Calculations with PBEsol+U in VASP give the net spin moment per atom and band gap of the 15 crystals that contain oxygen shown in the table. The crystal structures were relaxed beforehand, with PBEsol. The mean atomic mass is listed for reference. It was not computed. It is fixed by the formula.

| crystal | structure | net moment per atom (μB) | band gap (eV) | mean atomic mass (u) |
|---|---|---|---|---|
| Gd2Ti2O7 | Fd-3m | 1.273 | 3.5 | 47.48 |
| Mn2MoGeO7 | Cm | 0.909 | 1.3 | 35.50 |
| V2O3 | R-3c | 0.800 | 0.0 | 29.98 |
| NdFeAsO | P4/nmm | 0.727 | 0.0 | 72.75 |
| EuHfAgWO6 | F-43m | 0.697 | 0.0 | 71.82 |
| NaEuHfWO6 | F-43m | 0.696 | 0.0 | 63.33 |
| TaFePb2O6 | C2/m | 0.500 | 1.4 | 74.72 |
| HfV2WO8 | Cmm2 | 0.334 | 0.0 | 49.35 |
| TaVO4 | Pnc2 | 0.333 | 1.3 | 49.31 |
| NbVO4 | Cmmm | 0.311 | 0.0 | 34.64 |
| CdNi2O4 | spinel | 0.286 | 0.0 | 41.97 |
| HfV3O8 | Pmmm | 0.250 | 0.5 | 38.28 |
| TiVO4 | Cmmm | 0.167 | 1.1 | 27.13 |
| CoHg3O4 | Pm | 0.000 | 0.0 | 90.59 |
| FeHO2 | C2/c | 0.000 | 2.0 | 22.21 |

Now compare net spin moment per atom and mean atomic mass. In this table there is no clear relation between them.